### Distance to the site's neighbours, substitution energy and change in volume per atom for platinum-doped crystals

Listed below are 11 platinum-doped crystals. For each, the distance to the site's neighbours, substitution energy and change in volume per atom were calculated with PET-MAD-S 1.6, using UPET.

```
crystal   crystal structure                                                               defect  mean distance to neighbours (Å)  substitution energy (eV)  change in volume (%)
AlGaAu                 R-3m                                           Pt-doped, cell of 24 atoms                           2.5596                     -1.45                 -0.72
GaSb            zinc blende                                           Pt-doped, cell of 32 atoms                           2.5638                      0.71                 -0.50
TiAu                 P4/nmm                                           Pt-doped, cell of 32 atoms                           2.9809                     -0.78                 -0.31
Pd2Si                I4/mmm  Pt-doped, +1.5% biaxial strain in the (001) plane, cell of 24 atoms                           2.6949                     -0.25                  0.02
PdSb              NiAs type                                           Pt-doped, cell of 32 atoms                           2.7816                      0.02                  0.10
Cu3Pd            Cu3Au type                                           Pt-doped, cell of 32 atoms                           2.5972                     -0.18                  0.18
Hf2CuSb3              P-4m2                                           Pt-doped, cell of 24 atoms                           2.8625                     -1.33                  0.20
Ir3W               P6_3/mmc                                           Pt-doped, cell of 24 atoms                           2.7544                      0.26                  0.22
NbN                 WC type                                           Pt-doped, cell of 36 atoms                           2.3753                      5.24                  0.27
LaIn5Ir              P4/mmm                                           Pt-doped, cell of 28 atoms                           2.8026                     -0.53                  0.34
NiSi2              fluorite                                           Pt-doped, cell of 48 atoms                           2.5555                     -1.57                  0.34
```

Pt-doped NbN has the highest substitution energy, with 5.24 eV. Pt-doped NiSi2 has the lowest, with -1.57 eV. The substitution energy varies without a clear pattern when the crystals are compared by distance to the site's neighbours. Defect energies are given for neutral defects. The reference for exchanged atoms is the pure elements.